**Crystals that contain titanium, calculated formation energy and maximum zone-centre phonon frequency without LO shift**

Values of formation energy and maximum zone-centre phonon frequency without LO shift for 16 crystals that contain titanium are given below. They were calculated with MACE at the MACE-MPA-0 level.

| crystal | structure | formation energy (eV/atom) | max. phonon at Γ, no LO shift (cm⁻¹) |
|---|---|---|---|
| TiSiO4 | P6_3mc | -3.0437 | 1063.43 |
| NaHfTiBiO6 | F-43m | -2.5852 | 854.74 |
| CaTi2SnO6 | Fm-3m | -2.7915 | 833.34 |
| Ti3Se2O4 | C2 | -2.3357 | 734.24 |
| HfTi2NbO8 | Cmm2 | -3.1664 | 684.22 |
| TiAlCN | R3m | -0.8293 | 676.65 |
| HfTiC2 | P4/nmm | -0.8935 | 647.90 |
| TiSnS2O2 | Cmmm | -1.3852 | 591.87 |
| Ti2HgC2 | P4mm | 0.0667 | 564.89 |
| Ti2NiCN2 | P3m1 | -0.7951 | 508.52 |
| HfTi2MoSi4 | Pmm2 | -0.4263 | 361.98 |
| TiAl2W | Pmmm | -0.2537 | 359.71 |
| ZrHfTi2S8 | P422 | -1.1460 | 331.53 |
| TiAl3 | Cu3Au type | -0.3880 | 326.81 |
| TiWSi2Ge2 | P4mm | -0.2319 | 296.18 |
| TiTaAl2 | P4/mmm | -0.3160 | 284.42 |

Ti2HgC2 and HfTi2NbO8 mark the two ends of the formation energy range. The value is 0.0667 eV/atom for Ti2HgC2 and -3.1664 eV/atom for HfTi2NbO8. Where the formation energy is higher, the maximum zone-centre phonon frequency without LO shift is mostly lower. Ti2HgC2 and ZrHfTi2S8 go against this tendency. Ti2HgC2 has the higher formation energy of the two (0.0667 eV/atom against -1.1460 eV/atom). Yet its maximum zone-centre phonon frequency without LO shift is higher: 564.89 cm⁻¹ against 331.53 cm⁻¹. The 6 crystals that contain oxygen have a mean formation energy of -2.5513 eV/atom. The others have a mean of -0.5213 eV/atom.

The calculations say nothing about whether each crystal can be made. Some of them exist only on paper.